Table 1 lists the density of states near the Fermi level, distance to the site's neighbours and substitution energy of 8 point defects in crystals that contain boron, calculated at the LDA level with VASP.

```
crystal    crystal structure                      defect  DOS within 0.4 eV of the Fermi level (states/eV per atom)  mean distance to neighbours (Å)  substitution energy (eV)
Al5BP2N4                P3m1   S-doped, cell of 48 atoms                                                        0.2                             2.00                      0.75
MgB2                  P6/mmm   O-doped, cell of 24 atoms                                                        0.2                             1.80                     -1.92
ScB2                  P6/mmm   O-doped, cell of 24 atoms                                                        0.3                             2.06                     -1.21
Nb3B2                 P4/mbm   P-doped, cell of 30 atoms                                                        0.3                             2.03                     -0.61
LaNiBN                P4/nmm  Cu-doped, cell of 32 atoms                                                        0.4                             2.15                      0.95
FeCoNi2B4                 Pm  Mn-doped, cell of 32 atoms                                                        0.4                             2.07                      0.11
Re2B                  I4/mcm  Cr-doped, cell of 24 atoms                                                        0.5                             2.64                     -0.65
W2B                   I4/mcm  Ga-doped, cell of 24 atoms                                                        0.6                             2.46                      2.28
```

At 2.64 Å, the distance to the site's neighbours of Cr-doped Re2B is the largest in the table. That of O-doped MgB2, 1.80 Å, is the smallest. Crystals with a larger distance to the site's neighbours tend to have a higher density of states near the Fermi level as well. For Cr-doped Re2B and Ga-doped W2B, the trend does not hold: the distance to the site's neighbours is 2.64 Å for Cr-doped Re2B and 2.46 Å for Ga-doped W2B, whereas the density of states near the Fermi level is 0.5 states/eV per atom and 0.6 states/eV per atom, respectively, so the density of states near the Fermi level of Cr-doped Re2B is lower.